## Maximum atomic spin moment and gap between filled and empty levels for a set of point defects in crystals that contain fluorine

The following table gathers calculated maximum atomic spin moment and gap between filled and empty levels for 9 point defects in crystals that contain fluorine. The calculations were performed in ABINIT 10.8.3 at the PBEsol level.

| crystal | crystal structure | defect | max. spin moment of an atom (μB) | gap between filled and empty levels (eV) |
|---|---|---|---|---|
| PH4F | P6_3mc | F vacancy, cell of 35 atoms | 0.4 | 1.097 |
| SrF2 | fluorite | F vacancy, cell of 23 atoms | 0.0 | 0.471 |
| BaPbF6 | R-3m | F interstitial, +1.6% biaxial strain in the (0001) plane, cell of 25 atoms | 0.4 | 0.361 |
| LiNbF6 | R-3 | 16.7% O | 0.7 | 0.299 |
| LiVF3 | R3c | 12.5% Ti | 2.6 | 0.224 |
| Li2CrF6 | P4_2/mnm | Sb-doped, cell of 36 atoms | 2.2 | 0.000 |
| Cs2HfF6 | P-3m1 | Cs vacancy, cell of 26 atoms | 0.1 | 0.000 |
| BaSr3F8 | C2/m | 16.7% Sc | 0.6 | 0.000 |
| KHF2 | I4/mcm | K vacancy, cell of 31 atoms | 0.1 | 0.000 |

As far as these crystals are concerned, the gap between filled and empty levels and the maximum atomic spin moment seem to vary independently.